Band gaps for a set of crystals that contain scandium

Below are band gaps of 8 crystals that contain scandium, calculated with PBE using FLEUR MaX-R8.1. The calculations start from structures already relaxed with PBEsol. Unlike the other columns, the mean atomic mass needs no calculation beyond the formula.

| crystal | structure | mean atomic mass (u) | band gap (eV) |
|---|---|---|---|
| ScAu2 | I4/mmm | 146.3 | 0.000 |
| YSc2Ga3N6 | Cm | 39.3 | 1.043 |
| ScZnAu | Cmcm | 102.4 | 0.000 |
| ScInN2 | Pm | 46.9 | 1.506 |
| ScTaPd6 | P4/mmm | 108.1 | 0.000 |
| ScTe | P6_3/mmc | 86.3 | 0.000 |
| Y2ScAlN4 | R-3m | 38.2 | 0.264 |
| Sc3InN4 | P4/mmm | 38.2 | 0.329 |

As a rule, the entries with a larger band gap are those with a lower mean atomic mass. The trend does not hold for ScInN2 and Y2ScAlN4. Although the band gap of ScInN2 is larger (1.506 eV versus 0.264 eV), its mean atomic mass is higher (46.9 u versus 38.2 u). The 4 crystals that contain nitrogen have a mean band gap of 0.785 eV, the others one of 0.000 eV.